For 9 films that contain cobalt, the net spin moment per atom and density of states near the Fermi level were calculated with optB86b-vdW, using VASP. The values are given in the table below. The structures used here were obtained beforehand by relaxation with PBEsol.

```
crystal         crystal structure                     film  net moment per atom (μB)  DOS within 0.2 eV of the Fermi level (states/eV per atom)
AlCo(001)                       –  12 Å, Al at the surface                      0.16                                                       0.87
CoAg(11-20)               WC type                    9.3 Å                      0.82                                                       1.22
CoRu(001)                    Cmcm                   11.7 Å                      0.37                                                       1.48
AlFeCo2(010)                    –   8 Å, Al at the surface                      1.18                                                       0.96
FeCo2Ru(010)                    –   8 Å, Ru at the surface                      1.72                                                       1.36
LaCo2As2(101)              I4/mmm                    3.7 Å                      0.17                                                       0.94
Al2Co3Ag(001)                   –  12 Å, Ag at the surface                      0.33                                                       0.94
CoRh(11-20)                  R-3m                    7.8 Å                      1.09                                                       1.56
FeCo2NiB2(110)               Fmm2                    7.2 Å                      0.73                                                       0.94
```

For most entries, a higher density of states near the Fermi level is accompanied by a larger net spin moment per atom. CoRu(001) and AlFeCo2(010) run against this tendency. Although CoRu(001) has the higher density of states near the Fermi level (1.48 states/eV per atom, compared with 0.96 states/eV per atom for AlFeCo2(010)), its net spin moment per atom of 0.37 μB is smaller than the 1.18 μB of AlFeCo2(010). The mean net spin moment per atom is 1.21 μB among the 3 crystals that contain iron and 0.49 μB among those that do not.